## Tabulated minimum direct gap and formation energy of crystals of space group P3m1 that contain oxygen

Listed below are 7 crystals of space group P3m1 that contain oxygen together with their minimum direct gap and formation energy. These values were obtained from r2SCAN calculations in GPAW. Unlike the other columns, the mean atomic mass derives from the chemical formula alone.

| crystal | mean atomic mass (u) | minimum direct gap (eV) | formation energy (eV/atom) |
|---|---|---|---|
| LaScO3 | 46.4 | 4.2 | -3.595 |
| LiAlO2 | 16.5 | 2.8 | -2.650 |
| Si3CO8 | 18.7 | 5.9 | -2.261 |
| Mg3Zn2CdO6 | 34.3 | 1.4 | -2.128 |
| Zn7CdO8 | 43.6 | 0.6 | -1.552 |
| Zn5CdO6 | 44.6 | 0.6 | -1.527 |
| Zn2CdO3 | 48.5 | 0.4 | -1.422 |

The highest formation energy in the table belongs to Zn2CdO3 (-1.422 eV/atom). The lowest belongs to LaScO3 (-3.595 eV/atom). As a rule, though not without exceptions, the crystals with the higher formation energy are those with the smaller minimum direct gap. The tendency is not followed by Si3CO8 and LaScO3. Here Si3CO8 has the higher formation energy, -2.261 eV/atom compared with -3.595 eV/atom, while its minimum direct gap of 5.9 eV is larger than the value of 4.2 eV for LaScO3. The 4 crystals that contain cadmium have a mean formation energy of -1.657 eV/atom, compared with -2.835 eV/atom for the remaining crystals.